Calculated mean nearest-neighbour distance, density and formation energy of crystals that contain silicon

Calculations with MACE at the MACE-MPA-0 level furnish the mean nearest-neighbour distance, density and formation energy of the 12 crystals that contain silicon collected in the following table. The mean atomic mass depends only on the formula and is therefore not a calculated quantity. Calculations of this kind do not reveal whether all of these crystals can actually be made, and some of them exist only on paper.

```json
[
  {"crystal": "SiC", "structure": "rock salt", "mean nearest-neighbour distance (Å)": 2.0446, "mean atomic mass (u)": 20, "density (g/cm³)": 3.90, "formation energy (eV/atom)": 0.489},
  {"crystal": "Si7Sn", "structure": "Pm", "mean nearest-neighbour distance (Å)": 2.3962, "mean atomic mass (u)": 39, "density (g/cm³)": 2.96, "formation energy (eV/atom)": 0.064},
  {"crystal": "TiTa2WSi4", "structure": "Pmm2", "mean nearest-neighbour distance (Å)": 2.5982, "mean atomic mass (u)": 88, "density (g/cm³)": 9.64, "formation energy (eV/atom)": -0.225},
  {"crystal": "Ni3PdSi8", "structure": "P4/mmm", "mean nearest-neighbour distance (Å)": 2.3733, "mean atomic mass (u)": 42, "density (g/cm³)": 4.94, "formation energy (eV/atom)": -0.303},
  {"crystal": "TiNiSi4", "structure": "P2/c", "mean nearest-neighbour distance (Å)": 2.3571, "mean atomic mass (u)": 36, "density (g/cm³)": 4.55, "formation energy (eV/atom)": -0.308},
  {"crystal": "Si5GeN8", "structure": "F-43m", "mean nearest-neighbour distance (Å)": 1.8474, "mean atomic mass (u)": 23, "density (g/cm³)": 4.43, "formation energy (eV/atom)": -0.877},
  {"crystal": "Si3N2O3", "structure": "Cmc2_1", "mean nearest-neighbour distance (Å)": 1.7508, "mean atomic mass (u)": 20, "density (g/cm³)": 3.53, "formation energy (eV/atom)": -1.810},
  {"crystal": "K2MgSiO4", "structure": "F-43m", "mean nearest-neighbour distance (Å)": 2.1130, "mean atomic mass (u)": 24, "density (g/cm³)": 2.35, "formation energy (eV/atom)": -2.501},
  {"crystal": "Al2Si2O7", "structure": "C2/c", "mean nearest-neighbour distance (Å)": 1.6575, "mean atomic mass (u)": 20, "density (g/cm³)": 3.08, "formation energy (eV/atom)": -3.054},
  {"crystal": "ZrHf2SiO8", "structure": "Pmm2", "mean nearest-neighbour distance (Å)": 1.9768, "mean atomic mass (u)": 50, "density (g/cm³)": 7.61, "formation energy (eV/atom)": -3.133},
  {"crystal": "ZrSiO4", "structure": "I4_1/amd", "mean nearest-neighbour distance (Å)": 1.7299, "mean atomic mass (u)": 31, "density (g/cm³)": 4.47, "formation energy (eV/atom)": -3.275},
  {"crystal": "ZrHfSi2O8", "structure": "I-4m2", "mean nearest-neighbour distance (Å)": 1.7254, "mean atomic mass (u)": 38, "density (g/cm³)": 5.62, "formation energy (eV/atom)": -3.323}
]
```

Taken as a whole, the table shows the mean nearest-neighbour distance increasing with the formation energy, albeit not in every case. Compare SiC with Ni3PdSi8: the formation energy is higher for SiC (0.489 eV/atom, against −0.303 eV/atom), whereas the mean nearest-neighbour distance is smaller (2.0446 Å, against 2.3733 Å). The 6 crystals that contain oxygen have a mean formation energy of −2.849 eV/atom, the remainder one of −0.193 eV/atom.